Calculated values of density and mean nearest-neighbour distance are given for 17 crystals of space group P3m1. The calculations used LDA in VASP 6.6.1. The mean atomic mass is fixed by the formula and does not depend on the calculations.

| crystal | mean atomic mass (u) | density (g/cm³) | mean nearest-neighbour distance (Å) |
|---|---|---|---|
| SnPbTeSe | 133.12 | 5.907 | 2.8565 |
| AlIn3Sb4 | 107.31 | 5.501 | 2.7397 |
| Zn5CdTe6 | 100.41 | 5.944 | 2.6161 |
| Nb2TeSeS2 | 76.08 | 6.124 | 2.5536 |
| CdHgSeS | 106.01 | 6.753 | 2.5458 |
| Cd3SeS2 | 80.05 | 5.294 | 2.5161 |
| Zn3Te2Se | 88.39 | 5.806 | 2.5068 |
| TaVSi | 86.66 | 9.497 | 2.4803 |
| TaMoSe2S2 | 83.16 | 7.291 | 2.4696 |
| Mo2Se3S | 76.81 | 6.770 | 2.4676 |
| GdYO3 | 58.83 | 7.404 | 2.2611 |
| Be5CdTe3S3 | 53.04 | 4.591 | 2.2240 |
| AlBSbN | 43.39 | 4.738 | 2.1705 |
| HfNbW2N4 | 86.89 | 13.975 | 2.1453 |
| Si7GeSnC7 | 29.50 | 4.133 | 1.9223 |
| Al3BN4 | 18.47 | 3.332 | 1.7503 |
| HfSi3O8 | 32.56 | 2.774 | 1.6315 |

Values of mean nearest-neighbour distance range from 1.6315 Å for HfSi3O8 to 2.8565 Å for SnPbTeSe. The mean atomic mass and the mean nearest-neighbour distance broadly move together: crystals with a higher mean atomic mass generally have a larger mean nearest-neighbour distance. Compare HfNbW2N4 with Nb2TeSeS2: the mean atomic mass is 86.89 u against 76.08 u, so higher for HfNbW2N4, while the mean nearest-neighbour distance of HfNbW2N4 is smaller, 2.1453 Å against 2.5536 Å.